**Computed elastic constant C12, formation energy, Young's modulus and transverse speed of sound for a set of crystals that contain gallium**

For 7 crystals that contain gallium, the elastic constant C12, formation energy, Young's modulus and transverse speed of sound were calculated with PET-OMat-S using UPET, and the results are collected in the table below.

```json
[
  {"crystal": "CaGa2", "structure": "cubic Laves", "C12 (GPa)": 17.96, "formation energy (eV/atom)": -0.44, "Young's modulus (GPa)": 85.5, "transverse speed of sound (km/s)": 2.809},
  {"crystal": "Ga4In2As3P3", "structure": "P3m1", "C12 (GPa)": 38.32, "formation energy (eV/atom)": -0.28, "Young's modulus (GPa)": 85.5, "transverse speed of sound (km/s)": 2.676},
  {"crystal": "TiGa2Ag", "structure": "P-6m2", "C12 (GPa)": 62.02, "formation energy (eV/atom)": -0.20, "Young's modulus (GPa)": 131.5, "transverse speed of sound (km/s)": 2.669},
  {"crystal": "GaAg6Sn", "structure": "P-6m2", "C12 (GPa)": 72.39, "formation energy (eV/atom)": -0.01, "Young's modulus (GPa)": 29.3, "transverse speed of sound (km/s)": 1.046},
  {"crystal": "Mn6Ga2CN", "structure": "P4/mmm", "C12 (GPa)": 83.44, "formation energy (eV/atom)": -0.26, "Young's modulus (GPa)": 197.4, "transverse speed of sound (km/s)": 3.180},
  {"crystal": "ScGa2N3", "structure": "P6_3mc", "C12 (GPa)": 99.71, "formation energy (eV/atom)": -0.86, "Young's modulus (GPa)": 181.6, "transverse speed of sound (km/s)": 3.773},
  {"crystal": "Sc2Ga2InN5", "structure": "R-3m", "C12 (GPa)": 124.79, "formation energy (eV/atom)": -0.70, "Young's modulus (GPa)": 252.1, "transverse speed of sound (km/s)": 4.003}
]
```

At −0.01 eV/atom, the formation energy of GaAg6Sn is the highest in the set. At the other end, ScGa2N3 has a formation energy of −0.86 eV/atom. Crystals with a higher formation energy generally have a lower transverse speed of sound, although the trend is not without exceptions. Mn6Ga2CN and CaGa2 go against this tendency. Mn6Ga2CN has the higher formation energy (−0.26 eV/atom against −0.44 eV/atom), yet its transverse speed of sound is higher (3.180 km/s against 2.809 km/s). The 3 crystals that contain nitrogen have a mean formation energy of −0.61 eV/atom, compared with −0.23 eV/atom for the rest.